For this table we took 7 crystals of three elements and ran PBE0@PBE calculations in GPAW to get their minimum direct gaps. We did not relax the structures in these runs. That had been done beforehand with PBE+D3(BJ). Unlike the other columns, the mean atomic mass needed no calculation, since the formula fixed it.

<table>
<tr><th>crystal</th><th>minimum direct gap (eV)</th><th>mean atomic mass (u)</th></tr>
<tr><td>SnPb3O4 (Pm)</td><td>3.0</td><td>101</td></tr>
<tr><td>MgB2I8 (P-3m1)</td><td>2.4</td><td>96</td></tr>
<tr><td>InTeCl (P6_3mc)</td><td>2.1</td><td>93</td></tr>
<tr><td>ZnSn3O4 (Pmm2)</td><td>3.0</td><td>61</td></tr>
<tr><td>Zn2BrCl3 (P3m1)</td><td>5.2</td><td>53</td></tr>
<tr><td>NaHS (Pbcm)</td><td>5.0</td><td>19</td></tr>
<tr><td>AlB7N8 (Amm2)</td><td>5.2</td><td>13</td></tr>
</table>

As a tendency rather than a strict rule, the crystals with the larger minimum direct gaps had the lower mean atomic masses. SnPb3O4 and InTeCl were among the cases that broke the trend. With 3.0 eV, SnPb3O4 had a minimum direct gap that was larger than the 2.1 eV of InTeCl, and still its mean atomic mass of 101 u was higher than the 93 u of InTeCl.